## Crystals of three elements: calculated minimum direct gaps

For 8 crystals of three elements, the minimum direct gaps were calculated with BLYP+D3(BJ) using SIESTA, and the results are given below. The crystal structures were relaxed beforehand with a different method, PBE. The mean atomic mass requires no calculation beyond the formula itself.

| crystal | minimum direct gap (eV) | mean atomic mass (u) |
|---|---|---|
| Ba2MgF6 (P-3m1) | 5.62 | 45.9 |
| Ba2MgCl6 (P-3m1) | 4.36 | 56.9 |
| MgSnO3 (R-3) | 2.72 | 38.2 |
| Zn2CdO3 (Cmc2_1) | 0.48 | 48.5 |
| Al3Ga2P5 (I-4m2) | 1.82 | 37.5 |
| AlGa2As3 (Imm2) | 0.62 | 65.2 |
| CuTe2Br (P2_1/c) | 0.91 | 99.7 |
| Ba2MgBr6 (P-3m1) | 3.41 | 86.5 |

Of all entries, Ba2MgF6 has the largest minimum direct gap, 5.62 eV, and Zn2CdO3 the smallest, 0.48 eV. No clear tendency links the minimum direct gap of these crystals to their mean atomic mass. Down one group, with everything else unchanged, the minimum direct gap falls throughout: Ba2MgF6 5.62 eV, Ba2MgCl6 4.36 eV, Ba2MgBr6 3.41 eV.